Mean nearest-neighbour distance, density, Young's modulus and elastic constant C11 calculated for crystals of four elements

In this example, 10 crystals of four elements are compared. Their mean nearest-neighbour distance, density, Young's modulus and elastic constant C11 were calculated with PET-OMat-S, using UPET 0.3.1.

| crystal | mean nearest-neighbour distance (Å) | density (g/cm³) | Young's modulus (GPa) | C11 (GPa) |
|---|---|---|---|---|
| In5B2As3P4 (R3m) | 2.3800 | 4.8 | 37.3 | 65.63 |
| AlGa2InSb4 (P3m1) | 2.7207 | 5.0 | 59.1 | 74.39 |
| Na2Al2SiGe (P4mm) | 2.7752 | 2.6 | 55.9 | 76.62 |
| Y2CdPdSn4 (P4/mmm) | 3.1620 | 7.6 | 51.2 | 77.97 |
| GaInSbN (R3m) | 2.2108 | 5.9 | 56.7 | 89.19 |
| Ba2FeTeO6 (Fm-3m) | 2.1814 | 6.5 | 90.7 | 123.42 |
| CoPd2RuSi8 (R-3m) | 2.3942 | 5.5 | 105.9 | 199.47 |
| CoNiC2O6 (R-3) | 1.4613 | 4.1 | 170.5 | 270.64 |
| TaAlRhRu (P4mm) | 2.6434 | 11.5 | 192.8 | 285.02 |
| ZrTi3MoN5 (R3m) | 2.1521 | 6.5 | 326.7 | 414.94 |

As a rule, crystals with a higher elastic constant C11 are seen to have a higher Young's modulus as well, although there are exceptions. Not all crystals follow the trend, as Y2CdPdSn4 and AlGa2InSb4 show. The elastic constant C11 is higher for Y2CdPdSn4 (77.97 GPa versus 74.39 GPa), but the Young's modulus of Y2CdPdSn4, 51.2 GPa, is lower than that of AlGa2InSb4, 59.1 GPa. For the 3 crystals that contain indium, the Young's modulus averages 51.0 GPa. The remaining crystals average 142.0 GPa.

Calculations like these are not able to show that every one of these crystals can be made. A number of them exist only on paper.